Electron affinity, ionisation energy and band gap for a set of single layers that contain sulfur

This table holds calculated electron affinity, ionisation energy and band gap for 15 single layers that contain sulfur. The calculations used PBE0@PBE and were run in GPAW. Structures were taken from an earlier relaxation with PBE.

```
crystal        electron affinity (eV)  ionisation energy (eV)  band gap (eV)
HfPt2S6                          4.11                   7.192           3.09
Zr2HfS6                          4.44                   7.336           2.89
ZrHfPtS6                         4.34                   7.187           2.85
Hf3Se2S4                         4.37                   6.808           2.44
Hf3TeS5                          4.23                   6.645           2.42
As2S3                            4.00                   6.387           2.39
Ge4TeS3                          2.74                   5.116           2.38
Hf3TeSeS4                        4.27                   6.549           2.28
Zr2PtSe3S3                       4.21                   6.435           2.22
Bi4TeS5                          4.83                   7.022           2.20
Bi4Se3S3                         4.78                   6.904           2.12
Hf3TeSe4S                        4.21                   6.100           1.89
BiSb5S9                          4.77                   6.519           1.75
Sb4Te2Se3S                       4.29                   5.675           1.39
Bi2Sb2Te2SeS3                    4.52                   5.898           1.38
```

Crystals with a higher ionisation energy mostly have a larger band gap as well. Compare BiSb5S9 with Ge4TeS3. The ionisation energy is 6.519 eV for BiSb5S9 and 5.116 eV for Ge4TeS3. The band gap is 1.75 eV for BiSb5S9 and 2.38 eV for Ge4TeS3, so BiSb5S9 has the smaller band gap despite its higher ionisation energy.

Zr2HfS6 and Ge4TeS3 mark the two ends of the ionisation energy range. The value is 7.336 eV for Zr2HfS6 and 5.116 eV for Ge4TeS3. Splitting the table, the 7 crystals that contain tellurium average 6.144 eV in ionisation energy. The others average 6.846 eV.